We calculated the density and density of states near the Fermi level of 7 crystals that contain niobium with PBEsol. The calculations were run in the unnamed plane-wave code. The results are in the table.

| crystal | structure | density (g/cm³) | DOS within 0.2 eV of the Fermi level (states/eV per atom) |
|---|---|---|---|
| HfTaNbC3 | I4mm | 11.915 | 0.308 |
| Ta2Nb3As5 | C2/m | 9.197 | 0.603 |
| Hf4NbN5 | R-3m | 12.970 | 0.324 |
| Ta3Nb2N5 | Amm2 | 12.461 | 0.067 |
| TiNb2 | CdI2 type | 7.544 | 1.428 |
| NbVSi | P3m1 | 6.131 | 0.646 |
| Nb4VC5 | R-3m | 7.578 | 0.422 |

The highest density of states near the Fermi level belongs to TiNb2, with 1.428 states/eV per atom. The lowest density of states near the Fermi level belongs to Ta3Nb2N5, with 0.067 states/eV per atom. The density of states near the Fermi level and the density tend to move in opposite directions. A crystal with a higher density of states near the Fermi level usually has a lower density. An exception is Ta2Nb3As5. Its density of states near the Fermi level is higher than that of Nb4VC5, at 0.603 states/eV per atom against 0.422 states/eV per atom. Its density is higher, though, at 9.197 g/cm³ against 7.578 g/cm³. 3 crystals in the table contain tantalum. Their mean density of states near the Fermi level is 0.326 states/eV per atom. The other crystals have a mean density of states near the Fermi level of 0.705 states/eV per atom.